Listed here are 11 films that contain titanium with their work function and density of states near the Fermi level. All values were calculated with r2SCAN+SOC in the unnamed plane-wave code. Before these calculations, all structures had been relaxed with r2SCAN.

| crystal | crystal structure | film | work function (eV) | DOS within 0.2 eV of the Fermi level (states/eV per atom) |
|---|---|---|---|---|
| TiAl5Ru6(010) | Cmmm | 6.3 Å | 4.707 | 0.83 |
| TiSe(11-20) | NiAs type | 6.7 Å | 4.023 | 0.66 |
| Hf2TiC3(110) | I4/mmm | 11.3 Å | 4.200 | 0.14 |
| Ti2GaC(11-20) | P6_3/mmc | 7.6 Å | 3.073 | 0.73 |
| Ti3Sn(10-10) | P6_3/mmc | 10.1 Å | 4.340 | 1.36 |
| TiPt3(111) | Cu3Au type | 13.5 Å | 5.304 | 0.40 |
| ZrHfTiN3(010) | Imm2 | 6.7 Å | 2.305 | 0.37 |
| TiWO4(100) | I-4m2 | 7.8 Å | 3.648 | 0.15 |
| TiTaSi4(100) | Amm2 | 7.1 Å | 4.757 | 0.41 |
| Zr3Ti3SiGe2(10-10) | P-62m | 18.2 Å | 3.527 | 0.73 |
| Ti3In3Ir2(10-10) | P-62m | 12.6 Å | 4.181 | 0.54 |

The work function and the density of states near the Fermi level show no clear relation in this table. Of all entries, Ti3Sn(10-10) has the highest density of states near the Fermi level (1.36 states/eV per atom) and Hf2TiC3(110) the lowest (0.14 states/eV per atom).